### Crystals of space group Amm2 and their mean nearest-neighbour distance and density

Listed here are 13 crystals of space group Amm2 together with their mean nearest-neighbour distance and density. The calculations used LDA as implemented in SIESTA. The mean atomic mass is not a calculated result. It follows from the formula.

```
crystal     mean nearest-neighbour distance (Å)  density (g/cm³)  mean atomic mass (u)
MgSb2                                    3.0013            5.805                  89.3
Pb2SeS                                   2.7838            8.457                 131.4
Sn2SeS                                   2.6749            5.973                  87.1
GeSnTeS                                  2.6544            5.949                  87.8
In2W2GeP                                 2.5773           10.448                 116.8
Ge2SeS                                   2.4732            5.209                  64.1
GaAgSeS                                  2.4519            6.084                  72.2
Al2GaInP4                                2.3714            3.541                  45.3
CaSnO3                                   2.0640            5.213                  41.4
Nb2SbO7F                                 1.9486            5.499                  39.9
Al2GaInN4                                1.9156            5.263                  36.8
Al4SiSnO10                               1.8196            4.320                  25.9
TiPN3                                    1.6984            3.187                  24.2
```

Of all entries, MgSb2 has the largest mean nearest-neighbour distance (3.0013 Å) and TiPN3 the smallest (1.6984 Å). Crystals with a higher mean atomic mass mostly have a larger mean nearest-neighbour distance as well. The trend does not hold for In2W2GeP and Sn2SeS. Although the mean atomic mass of In2W2GeP is higher (116.8 u versus 87.1 u), its mean nearest-neighbour distance is smaller (2.5773 Å versus 2.6749 Å). The series Ge2SeS 2.4732 Å, Sn2SeS 2.6749 Å, Pb2SeS 2.7838 Å replaces one element by the next one down its group. The mean nearest-neighbour distance grows at each step.